Listed here are 8 crystals of space group P-6m2 that contain oxygen with their band gaps, calculated with PBEsol in CP2K 2026.2. The crystal structures had been relaxed beforehand with r2SCAN. Mean atomic masses are taken from the formulas, not from the calculations.

| crystal | mean atomic mass (u) | band gap (eV) |
|---|---|---|
| Ag2SnPbO4 | 75.71 | 0.00 |
| K2SnPbO4 | 58.51 | 1.00 |
| In2CdGeO6 | 51.07 | 0.00 |
| Li2SnPbO4 | 50.47 | 0.00 |
| ZnIn2GeO6 | 46.36 | 0.00 |
| HfSiO4 | 45.10 | 4.84 |
| ZrSiO4 | 30.55 | 4.92 |
| TiSiO4 | 23.32 | 3.82 |

The mean atomic mass tends to be lower in crystals whose band gap is larger. For K2SnPbO4 and ZnIn2GeO6 the order is not as expected. K2SnPbO4 has a larger band gap (1.00 eV against 0.00 eV) and a higher mean atomic mass (58.51 u against 46.36 u). Crystals that contain silicon (3 of them) have a mean band gap of 4.53 eV, compared with 0.20 eV for the others. Down the group, the band gap does not change in one direction: TiSiO4 3.82 eV, ZrSiO4 4.92 eV, HfSiO4 4.84 eV.

The calculations say nothing about whether each of these crystals can be made. Some are known only on paper.